Effective electron mass and volume per atom for crystals of space group Pm

For a first look at crystals of space group Pm, the table shows the effective electron mass and volume per atom of 14 of them, as calculated with PBE+D3(BJ) in VASP.

| crystal | electron mass (mₑ) | volume per atom (Å³) |
|---|---|---|
| MgCdSn2O4 | 0.426 | 16.53 |
| W3MoTe2S6 | 0.601 | 19.28 |
| W3MoTe2Se5S | 0.607 | 20.72 |
| GeSnSeS3 | 0.466 | 21.80 |
| W2Mo2Te5SeS2 | 0.446 | 22.06 |
| Sb7AsS12 | 0.438 | 23.16 |
| Sb8Se3S9 | 0.422 | 24.13 |
| AlGa3In4Se5S3 | 0.135 | 25.84 |
| Ga4In4Se5S3 | 0.119 | 25.86 |
| Al4Te2SeS | 0.500 | 26.72 |
| Sb8Te5SeS6 | 0.247 | 27.55 |
| In2SeS | 0.098 | 27.77 |
| Bi3SbTe3S3 | 0.365 | 28.93 |
| Cs2SnPbBr3Cl3 | 0.203 | 36.59 |

As a general tendency, the volume per atom is smaller where the effective electron mass is larger. Here is one case that does not fit: the effective electron mass is 0.500 mₑ for Al4Te2SeS and 0.426 mₑ for MgCdSn2O4, while the volume per atom is 26.72 Å³ for Al4Te2SeS and 16.53 Å³ for MgCdSn2O4, so Al4Te2SeS has the larger volume per atom of the two. On average, the volume per atom is 20.69 Å³ for the 3 crystals that contain molybdenum and 25.90 Å³ for the remaining ones. Of all the crystals in the table, Cs2SnPbBr3Cl3 has the largest volume per atom, 36.59 Å³, and MgCdSn2O4 has the smallest, 16.53 Å³.